A survey of point defects in crystals that contain sulfur by calculated defect formation energy and maximum gap near the Fermi level

In what follows, 12 point defects in crystals that contain sulfur are compared by their defect formation energy and maximum gap near the Fermi level, all calculated with LDA in GPAW.

```
crystal     crystal structure                                                      defect  defect formation energy (eV)  max. gap near the Fermi level (eV)
TiSnS4                    I-4                         Ti-on-Sn antisite, cell of 30 atoms                        -2.257                                 1.1
BeGaAgS3                  P-1                         Be-on-Ag antisite, cell of 36 atoms                        -0.550                                 1.0
ZnIn2S4                     –                  In-on-Zn antisite, sheet, cell of 28 atoms                        -0.367                                 0.5
SbAsTe2S                    –    Sb-on-Te antisite (3-fold site), sheet, cell of 35 atoms                         0.616                                 0.8
MgCdS2                   P3m1                            S interstitial, cell of 37 atoms                         1.219                                 1.5
MoS2                        –                   S-on-Mo antisite, sheet, cell of 36 atoms                         2.628                                 0.6
SiGe3Se4S4                 P1                  Ge vacancy (site 2 of 3), cell of 35 atoms                         2.779                                 0.9
SiGeSe2S2                  C2                                Si vacancy, cell of 29 atoms                         3.421                                 0.9
ZnS                    P6_3mc                           Zn interstitial, cell of 37 atoms                         4.944                                 1.2
HfSeS                       –  Hf vacancy (next to 1 S and 5 Se), sheet, cell of 26 atoms                         6.002                                 1.0
ZrSnS4                   Imma                                Zr vacancy, cell of 23 atoms                         6.255                                 0.4
ZrS2                        –                         Zr vacancy, sheet, cell of 35 atoms                         7.255                                 1.0
```

With 1.5 eV, the S interstitial in MgCdS2 has the largest maximum gap near the Fermi level in the table, and the Zr vacancy in ZrSnS4 has the smallest, at 0.4 eV. Within this set, knowing the defect formation energy gives no clear indication of the maximum gap near the Fermi level.

Only neutral defects are treated, and their energies are for atoms exchanged with the pure elements.